The table below gives the minimum direct gap, birefringence and refractive index for 12 crystals of space group R32. All numbers come from PBE calculations run in VASP 6.6.1.

| crystal | minimum direct gap (eV) | birefringence, extraordinary less ordinary index | long-wavelength refractive index |
|---|---|---|---|
| CO2 | 6.0 | 0.070 | 1.7 |
| LuYAl2O6 | 5.3 | -0.044 | 2.0 |
| TiO2 | 3.7 | 0.088 | 1.8 |
| SnO2 | 2.0 | 0.073 | 1.6 |
| ZnSiO3 | 3.4 | -0.053 | 2.0 |
| AlGaO3 | 3.9 | -0.026 | 2.0 |
| YScAl2O6 | 4.0 | -0.060 | 2.1 |
| Al5BN6 | 3.5 | 0.123 | 2.2 |
| LaYAl2O6 | 4.6 | -0.038 | 2.1 |
| CaHfAl2O6 | 3.9 | -0.011 | 2.1 |
| ScInO3 | 3.0 | -0.081 | 2.2 |
| LaLuAl2O6 | 5.0 | -0.039 | 2.1 |

CO2 has a minimum direct gap of 6.0 eV. This is the largest minimum direct gap in the table. SnO2 has the smallest minimum direct gap, at 2.0 eV. There is no obvious pattern linking the birefringence to the minimum direct gap in these data.